**Crystals that contain iron: band gap on the k-point mesh and volume per atom**

We ran PBE+U calculations in VASP for 10 crystals that contain iron. The table shows the resulting band gap on the k-point mesh and volume per atom. Zero stands for any gap under 0.1 eV. The column with mean atomic mass needs no calculation. The formula fixes it.

| crystal | gap on the k-point mesh (eV) | mean atomic mass (u) | volume per atom (Å³) |
|---|---|---|---|
| Mg4FeO5 (C2/m) | 2.88 | 23 | 9.79 |
| FeNO4 (Cmcm) | 1.46 | 22 | 10.06 |
| Na4Mn3FeO8 (P2/m) | 1.36 | 28 | 11.18 |
| ZnFeSi2O6 (C2/c) | 2.76 | 27 | 11.72 |
| MnCdFe4O8 (F-43m) | 1.67 | 37 | 11.90 |
| FeAgF4 (P2_1/c) | 1.68 | 40 | 14.49 |
| BaInFeF7 (C2/c) | 2.46 | 44 | 15.03 |
| K2FeSe2O6 (R-3m) | 3.82 | 35 | 15.93 |
| K4Fe2O5 (P2_1/c) | 2.88 | 32 | 17.54 |
| Gd2Ga7Fe (P4mm) | 0.00 | 86 | 19.16 |

We see no clear link between the band gap on the k-point mesh and the mean atomic mass here. Across the table, the band gap on the k-point mesh ranges from 0.00 eV for Gd2Ga7Fe to 3.82 eV for K2FeSe2O6. Crystals that contain oxygen (7 of them) average 2.40 eV in band gap on the k-point mesh, the rest 1.38 eV.